Effective electron masses of crystals of three elements

Values for effective electron masses of 11 crystals of three elements come from PW91 calculations run in GPAW. Relaxation was done separately, with PBEsol. Mean atomic masses are from the formulas, not from the runs.

```
crystal            electron mass (mₑ)  mean atomic mass (u)
AlCuO2 (P6_3/mmc)                 0.7                  30.6
MgSnO2 (P2_1/m)                   0.6                  43.8
Al2AsP (R3m)                      0.3                  40.0
AlGa2N3 (P6_3mc)                  0.2                  34.7
LaTaO4 (P-4m2)                    0.8                  64.0
GaB3P4 (Amm2)                     0.4                  28.3
Si3GeO8 (P3)                      1.3                  23.7
AlCuO2 (Pna2_1)                   0.6                  30.6
Ca3PbTe4 (Pm-3m)                  0.1                 104.7
Ge2SeS3 (C2)                      0.7                  53.4
Hf3TiO8 (C222)                    0.9                  59.3
```

Si3GeO8 tops the table in effective electron mass with 1.3 mₑ, while Ca3PbTe4 sits at the bottom with 0.1 mₑ. In this set, the mean atomic mass shows no clear trend with the effective electron mass. Mean effective electron mass: 0.8 mₑ for the 6 crystals that contain oxygen, 0.3 mₑ for the others.